Below are 11 crystals of three elements with their maximum zone-centre phonon frequency without LO shift and formation energy. Every value comes from a PET-OMat-S calculation in UPET.

| crystal | max. phonon at Γ, no LO shift (cm⁻¹) | formation energy (eV/atom) |
|---|---|---|
| NiCu2Ag (P4/mmm) | 231.85 | 0.1267 |
| Ge2Sn3Pb (Imm2) | 209.13 | 0.1044 |
| Co4Ni2Ru (Cm) | 259.22 | 0.0806 |
| Ru4Ge3C (R3) | 565.90 | 0.0467 |
| NiAg5Sn2 (Pm) | 158.22 | 0.0169 |
| Fe3CoNi8 (Pmmm) | 278.83 | −0.0798 |
| MgHg2Te3 (Imm2) | 234.48 | −0.3893 |
| Ga6AsP5 (C222) | 362.03 | −0.4023 |
| Al3Cu2Ir (P4/mmm) | 361.47 | −0.4448 |
| Lu2Fe3Si5 (Ibam) | 430.32 | −0.6787 |
| SrAg2Te2 (P-3m1) | 124.21 | −0.7496 |

The highest formation energy belongs to NiCu2Ag (0.1267 eV/atom), the lowest formation energy to SrAg2Te2 (−0.7496 eV/atom). No clear connection between the formation energy and the maximum zone-centre phonon frequency without LO shift appears among these crystals. The 4 crystals that contain nickel have a mean formation energy of 0.0361 eV/atom, the others one of −0.3591 eV/atom.